In what follows, 17 crystals of space group Pnnm are compared by their Poisson's ratio, longitudinal speed of sound and maximum zone-centre phonon frequency without LO shift, all calculated with PBEsol in VASP.

```
crystal	Poisson's ratio	longitudinal speed of sound (km/s)	max. phonon at Γ, no LO shift (cm⁻¹)
InS	0.2493	3.4	317.9
MgCl2	0.2491	5.2	318.6
CuSe2	0.3392	4.3	261.6
FeAs2	0.1942	6.5	341.8
AlS	0.2763	4.9	493.9
RuP2	0.2133	8.0	509.5
OsSe2	0.2492	5.3	308.8
CoSe2	0.2906	5.4	266.9
RuAs2	0.2242	6.2	305.6
FeP2	0.1768	8.9	493.3
FeS2	0.1844	8.4	481.7
CoTe2	0.2892	4.5	231.7
InSe	0.2551	3.1	222.9
OsP2	0.2113	6.9	539.0
SrCl2	0.2454	2.7	229.8
RuSb2	0.2388	5.2	248.8
CdCl2	0.3174	3.6	274.2
```

- Of the crystals listed, FeP2 has the highest longitudinal speed of sound, 8.9 km/s, and SrCl2 the lowest, 2.7 km/s.
- A higher Poisson's ratio is, for the most part, accompanied by a lower longitudinal speed of sound.
- One exception is CoSe2: its Poisson's ratio is higher than that of SrCl2 (0.2906 against 0.2454), yet its longitudinal speed of sound, 5.4 km/s, is higher than that of SrCl2, 2.7 km/s.
- Among the 3 crystals that contain iron, the mean longitudinal speed of sound is 7.9 km/s, compared with 4.9 km/s for the remaining ones.
- OsSe2 and SrCl2 have nearly the same Poisson's ratio (0.2492 and 0.2454) but clearly different longitudinal speeds of sound (5.3 km/s and 2.7 km/s).
- Down the series RuP2 8.0 km/s, RuAs2 6.2 km/s, RuSb2 5.2 km/s, the longitudinal speed of sound falls at each step.